### Values of volume per atom, minimum optical phonon frequency and Fermi velocity for crystals that contain lithium

The table lists volume per atom, minimum optical phonon frequency and Fermi velocity for 13 crystals that contain lithium. All values were calculated with PBE in SIESTA 5.4.2.

| crystal | structure | volume per atom (Å³) | min. optical phonon at Γ (cm⁻¹) | mean Fermi velocity (×10⁵ m/s) |
|---|---|---|---|---|
| Li2LaCd | Heusler | 23.287 | 84 | 2.647 |
| LiCrRu2 | Heusler | 12.380 | 89 | 3.464 |
| Li2LaGa | Heusler | 20.680 | 93 | 3.703 |
| LiPd2As | Heusler | 14.709 | 102 | 5.374 |
| CaLiAlAg | F-43m | 20.240 | 110 | 4.685 |
| LiMgSb | half-Heusler | 22.162 | 133 | 5.891 |
| LiIn2Ru | Heusler | 17.610 | 142 | 6.159 |
| LiAl2Cu | P-3m1 | 19.379 | 150 | 9.372 |
| Li2La | P6/mmm | 26.847 | 150 | 3.631 |
| Li3Zn | Fm-3m | 15.915 | 172 | 7.589 |
| Li3Hg | Fm-3m | 16.621 | 189 | 8.172 |
| Li3Mg | Fm-3m | 20.138 | 244 | 7.355 |
| LiAl | Fd-3m | 16.139 | 276 | 5.594 |

The Fermi velocity ranges from 2.647 ×10⁵ m/s for Li2LaCd to 9.372 ×10⁵ m/s for LiAl2Cu. A higher Fermi velocity goes with a higher minimum optical phonon frequency in most cases here. This does not hold for LiAl2Cu and LiAl. LiAl2Cu has the higher Fermi velocity of the two, 9.372 ×10⁵ m/s against 5.594 ×10⁵ m/s. Its minimum optical phonon frequency of 150 cm⁻¹ is lower than the 276 cm⁻¹ of LiAl.